## Calculated transverse speeds of sound for crystals that contain indium

We ran r2SCAN+rVV10 calculations in VASP 6.6.1 for 9 crystals that contain indium, and the table shows the resulting transverse speeds of sound. Mean atomic masses are taken from the formulas and are not part of the calculated output.

```
crystal,structure,transverse speed of sound (km/s),mean atomic mass (u)
In4AsP3,P-43m,2.6,78.39
GaIn3Sb4,P-43m,2.0,112.65
InBi,zinc blende,1.5,161.90
InBSbP,R3m,3.0,69.59
InPt3,Cu3Au type,2.0,175.01
GaIn3P4,P-43m,2.9,67.26
InAuO2,R-3m,1.9,85.95
In4AsPN2,P-42m,2.4,74.15
Sc2GaInN4,Cmmm,4.7,41.31
```

There is a general trend in the table for the mean atomic mass to be lower where the transverse speed of sound is higher. An example that goes the other way: the transverse speed of sound of InPt3 (2.0 km/s) is higher than that of InAuO2 (1.9 km/s), and still InPt3 has a higher mean atomic mass, 175.01 u compared with 85.95 u. The mean transverse speed of sound is 3.2 km/s for the 3 crystals that contain gallium and 2.2 km/s for all the others. If you sort by transverse speed of sound, Sc2GaInN4 comes out on top with 4.7 km/s, while InBi sits at the bottom with 1.5 km/s. Whether every crystal here can be made is beyond what these calculations show. Some exist only as computed structures.